### Exercise: mean nearest-neighbour distance and elastic constant C44 across crystals of four elements

In this exercise we work with 14 crystals of four elements, whose mean nearest-neighbour distance and elastic constant C44 were computed at the PET-MAD-S 1.6 level in UPET.

```
crystal      structure  mean nearest-neighbour distance (Å)  C44 (GPa)
Cd5TeSe2S2        I4mm                               2.7079      26.00
Zr6AlSiC4        P-6m2                               2.4053     109.48
Zr2WMoN4         P-6m2                               2.1038       7.40
K2CaZnF6        P4/mmm                               2.2243      20.60
TiZn2AuPd4        R-3m                               2.6120      19.85
Zn4Te2SeS         P3m1                               2.4734      24.57
HfTi3P3C           R3m                               2.4080     135.38
MgZn4Cd3Se8       P3m1                               2.5005      17.20
CsY2AsC           P4mm                               2.7368       7.01
BSbAsP             R3m                               2.1360       7.13
AlGaAg2S4          I-4                               2.3405      26.61
Mg2BeCd4Se7        R3m                               2.5291      16.33
Hg3PtTeSe3      P4/mmm                               2.8360      15.23
ZrWMo4N6          P3m1                               2.1739     235.43
```

Of all entries, ZrWMo4N6 shows the highest elastic constant C44 (235.43 GPa), while CsY2AsC shows the lowest (7.01 GPa). Within this table, mean nearest-neighbour distance and elastic constant C44 show no clear relation. If only the 3 crystals that contain zirconium are taken, the mean elastic constant C44 is 117.44 GPa. Without them it is 28.72 GPa.